Band gaps for a set of crystals that contain germanium

This table summarises the band gaps of 8 crystals that contain germanium. The values are not measured but were calculated with revPBE in ABINIT. The crystal structures had been relaxed beforehand with r2SCAN. Unlike the other quantities, the mean atomic mass is not calculated but derived from the chemical formula.

<table>
<tr><th>crystal</th><th>structure</th><th>mean atomic mass (u)</th><th>band gap (eV)</th></tr>
<tr><td>ZrHfTi2Si2Ge2</td><td>Pm</td><td>70.86</td><td>0.000</td></tr>
<tr><td>Si5GePb2</td><td>Cm</td><td>78.43</td><td>0.000</td></tr>
<tr><td>GePb4C3</td><td>P-4m2</td><td>117.18</td><td>0.000</td></tr>
<tr><td>Si2Ge2SnC</td><td>Cm</td><td>55.36</td><td>0.000</td></tr>
<tr><td>Si2Ge</td><td>P3m1</td><td>42.93</td><td>0.247</td></tr>
<tr><td>MgCdGe2As4</td><td>I-4</td><td>72.71</td><td>0.366</td></tr>
<tr><td>SiGeO4</td><td>Imm2</td><td>27.45</td><td>4.369</td></tr>
<tr><td>Si2GeO6</td><td>C222</td><td>24.98</td><td>4.942</td></tr>
</table>

In general, the mean atomic mass decreases as the band gap increases, although the correspondence is not strict. MgCdGe2As4 departs from this trend. Its band gap is larger than that of Si2Ge2SnC (0.366 eV against 0.000 eV), yet its mean atomic mass is higher (72.71 u against 55.36 u). As a rule, revPBE gives band gaps that are smaller than measured.